## The electron affinity and ionisation energy of films that contain oxygen from calculation

The following table reports calculated values of the electron affinity and ionisation energy for 15 films that contain oxygen, obtained at the rSCAN level in VASP. The structures had been optimised beforehand with r2SCAN, a different method from that of the present calculations.

```
crystal        crystal structure    film  electron affinity (eV)  ionisation energy (eV)
MgHf2O5(001)                Cmcm  15.5 Å                    1.54                    5.71
Nb2O5(010)                  Pmmn  19.3 Å                    4.58                    6.14
MgO(001)               rock salt  12.6 Å                    1.25                    5.54
TiO2(110)               P4_2/mnm  16.2 Å                    5.68                    7.68
Ga2O3(0001)                 R-3c   6.7 Å                    3.67                    7.32
HfTiO4(010)             P2_12_12   7.6 Å                    3.93                    6.85
CaZn3O4(010)                Amm2  11.8 Å                    3.83                    5.53
BSbO4(100)                   I-4   7.2 Å                    3.61                    6.90
HfSiO4(010)                 Cmmm  16.4 Å                    5.39                    7.38
ZrSO(100)                 P4/nmm   9.0 Å                    4.32                    6.25
HfSnO4(100)                 Cmmm  10.1 Å                    6.02                    7.60
NaSbO3(11-20)                R-3  10.7 Å                    4.74                    7.40
Y2O3(010)                   Pccn  18.2 Å                    1.65                    4.03
CdO(110)             zinc blende   7.2 Å                    5.07                    5.93
LiScO2(001)             P4_12_12   9.9 Å                    1.40                    5.29
```

Taken together, the entries show the ionisation energy growing with the electron affinity in most cases, so that a larger electron affinity mostly goes with a higher ionisation energy. One departure from the trend concerns CdO(110) and Ga2O3(0001). Although the electron affinity of CdO(110) is larger, at 5.07 eV compared with 3.67 eV, its ionisation energy is lower, 5.93 eV against 7.32 eV. Y2O3(010) has the lowest ionisation energy in the table, 4.03 eV, whereas that of TiO2(110), 7.68 eV, is the highest.